### Results for crystals of space group P6_3/mmc: minimum optical phonon frequency and elastic constant C44

Listed here are minimum optical phonon frequency and elastic constant C44 for 16 crystals of space group P6_3/mmc. They were obtained from calculations with Quantum ESPRESSO at the PBEsol level.

```
crystal  min. optical phonon at Γ (cm⁻¹)  C44 (GPa)
CaMoN2                            118.09     168.50
YCuO2                              36.37      13.09
K3Bi                               26.65       4.50
Li3N                              231.14      43.89
CsNa2                              23.40       2.50
KZnAs                              46.86      15.73
GaInO3                             83.18      92.36
LiO                               130.03      38.01
Na3P                               85.58      11.23
Li3P                              128.59      25.54
KHgAs                              29.24      11.69
KNbS2                              52.67      46.23
ScAuO2                             46.11      18.41
LiNbS2                             61.31      53.51
NaNbSe2                            39.11      37.05
ScAgO2                             37.92      12.41
```

The highest elastic constant C44 in the table belongs to CaMoN2 (168.50 GPa), the lowest to CsNa2 (2.50 GPa). In general, the elastic constant C44 is higher where the minimum optical phonon frequency is higher. The relation is a tendency, not a rule. The tendency does not hold for Na3P compared with NaNbSe2. With a higher minimum optical phonon frequency (85.58 cm⁻¹, against 39.11 cm⁻¹ for NaNbSe2), Na3P has a lower elastic constant C44, 11.23 GPa against 37.05 GPa. Another case: with minimum optical phonon frequency values of 130.03 cm⁻¹ for LiO and 83.18 cm⁻¹ for GaInO3, LiO has the higher minimum optical phonon frequency, while its elastic constant C44 of 38.01 GPa is lower than the value of 92.36 GPa found for GaInO3.